Tabulated densities of states near the Fermi level for crystals of two elements

The densities of states near the Fermi level of 16 crystals of two elements were calculated with LAK by means of VASP. The values are reported in the table below. The structures used here had previously been relaxed with r2SCAN. Unlike the other quantities, the mean atomic mass follows from the formula and is not a calculated result.

```
crystal  structure  DOS within 0.2 eV of the Fermi level (states/eV per atom)  mean atomic mass (u)
Ta4Cu3      P6/mmm                                                      0.696                   131
PtSn     NiAs type                                                      0.336                   157
Ta3Si5        Pmmm                                                      0.328                    85
Nb3Al         Immm                                                      0.869                    76
Mo2N          R-3m                                                      0.526                    69
Cu2Ir        P-3m1                                                      0.650                   106
NbP       P6_3/mmc                                                      0.691                    62
AuSn4       I4_1/a                                                      0.461                   134
TaSi2         Fddd                                                      0.219                    79
CuRu3         Pmm2                                                      1.159                    92
WMo             R3                                                      0.385                   140
Au5Sn          R32                                                      0.256                   184
Ge5Sn3        Pmm2                                                      0.028                    90
Au3Se2     P-42_1m                                                      0.758                   150
W2Si3       I4/mmm                                                      0.513                    90
Ti3Hg        Pm-3n                                                      0.688                    86
```

For these crystals, knowledge of the mean atomic mass gives no clear indication of the density of states near the Fermi level. Of the crystals listed, 3 contain copper. Their mean density of states near the Fermi level is 0.835 states/eV per atom, against 0.466 states/eV per atom for the others. Of all entries, the density of states near the Fermi level of CuRu3 is the highest, with 1.159 states/eV per atom. The density of states near the Fermi level of Ge5Sn3 is the lowest, with 0.028 states/eV per atom.